The following 7 films that contain titanium were calculated with r2SCAN in VASP, and the table reports their surface energy, density of states near the Fermi level, mean nearest-neighbour distance and work function.

```
crystal         crystal structure    film  surface energy (J/m²)  DOS within 0.2 eV of the Fermi level (states/eV per atom)  mean nearest-neighbour distance (Å)  work function (eV)
ScTi2N3(010)                 Immm   8.6 Å                  1.391                                                        0.3                                2.079                2.44
TiNbC2(11-20)                R-3m   9.3 Å                  3.579                                                        0.4                                2.118                3.80
HfTiSi2(010)               P2_1/m   5.5 Å                  1.926                                                        0.4                                2.485                3.95
TiSiGe(010)                  Fdd2   4.3 Å                  1.598                                                        0.7                                2.486                4.21
TiNbAl2Ru(110)               I4mm   4.3 Å                  1.831                                                        0.5                                2.566                4.21
TiSi(010)                    Cmmm  12.4 Å                  1.189                                                        0.6                                2.639                3.54
TiAl2(010)                   Pmmn   7.5 Å                  1.635                                                        0.7                                2.756                4.02
```

There is a general tendency for the mean nearest-neighbour distance to increase along with the density of states near the Fermi level, with some departures from it. The trend does not hold for TiSiGe(010) and TiSi(010). Although the density of states near the Fermi level of TiSiGe(010) is higher (0.7 states/eV per atom compared with 0.6 states/eV per atom), its mean nearest-neighbour distance of 2.486 Å is smaller than the 2.639 Å of TiSi(010).